**Crystals that contain hydrogen: calculated minimum direct gap, effective electron mass and effective hole mass**

Here we give the minimum direct gap, effective electron mass and effective hole mass for 8 crystals that contain hydrogen. These are calculated values, obtained with PBEsol+D3(BJ) in GPAW 26.7.0. The atomic positions and cell shapes had already been relaxed with PBEsol, not with the method used for these calculations. The mean atomic mass column needs no calculation, since it is fixed by the formula of each crystal.

| crystal | structure | mean atomic mass (u) | minimum direct gap (eV) | electron mass (mₑ) | hole mass (mₑ) |
|---|---|---|---|---|---|
| AgHS | Pmc2_1 | 47.0 | 1.2 | 0.329 | 0.585 |
| BaH2 | Pnma | 46.4 | 3.1 | 0.569 | 1.066 |
| BaCaH4 | Pmn2_1 | 30.2 | 2.9 | 1.140 | 1.067 |
| SrH2 | Pnma | 29.9 | 3.7 | 0.596 | 2.492 |
| SrCaH4 | Pmn2_1 | 22.0 | 3.5 | 0.889 | 2.376 |
| CaH2 | Pnma | 14.0 | 3.6 | 0.710 | 1.642 |
| LiHS | Pmc2_1 | 13.3 | 3.3 | 0.472 | 0.913 |
| NaLiH4N2 | Fdd2 | 7.7 | 2.2 | 0.447 | 1.160 |

Of all the crystals in the table, SrH2 has the largest effective hole mass (2.492 mₑ) and AgHS has the smallest effective hole mass (0.585 mₑ). Where the minimum direct gap is larger, the effective hole mass is usually larger too. Compare LiHS and NaLiH4N2. The minimum direct gap of LiHS (3.3 eV) is larger than that of NaLiH4N2 (2.2 eV), but the effective hole mass of LiHS (0.913 mₑ) is smaller than that of NaLiH4N2 (1.160 mₑ). The series CaH2 1.642 mₑ, SrH2 2.492 mₑ, BaH2 1.066 mₑ shows no steady trend in effective hole mass down the group.